**Crystals that contain indium: density and band gap**

Listed below are density and band gap of 17 crystals that contain indium. All values were calculated with r2SCAN+D3(BJ) using VASP.

```
crystal         structure  density (g/cm³)  band gap (eV)
In2O                Pn-3m             6.49          0.000
GaInTe2            P4/mmm             6.67          0.000
InAgO2             P4/mmm             7.37          0.000
GaInS2             P4/mmm             5.19          0.000
InBN2                Pmm2             4.74          0.161
Al2InBP4             P3m1             3.27          0.226
In4Te2SeS              Cm             5.37          0.568
GaInAsP              P3m1             5.04          0.573
InTe             P6_3/mmc             5.58          0.690
In8Te2Se3S3            Cm             5.21          0.826
AlGaIn2Te4           P3m1             5.21          0.843
GaIn3Se2S2            R3m             4.97          0.899
Ga4In4Se7S             Pm             5.16          0.945
InS                  R-3m             4.61          1.204
Al5Ga2InTe3Se5         Pm             4.36          1.254
Ga3InS4                Cm             4.14          1.744
Al3InP4             P-43m             3.10          2.040
```

Crystals with a higher density mostly have a smaller band gap. An exception is Ga4In4Se7S. Its density, 5.16 g/cm³, is higher than that of Al2InBP4, 3.27 g/cm³, but its band gap, 0.945 eV, is larger than the 0.226 eV of Al2InBP4. The 3 crystals that contain phosphorus have a mean density of 3.80 g/cm³, the others one of 5.36 g/cm³. Calculations of this kind do not establish that all of these crystals can be made. Some exist only on paper.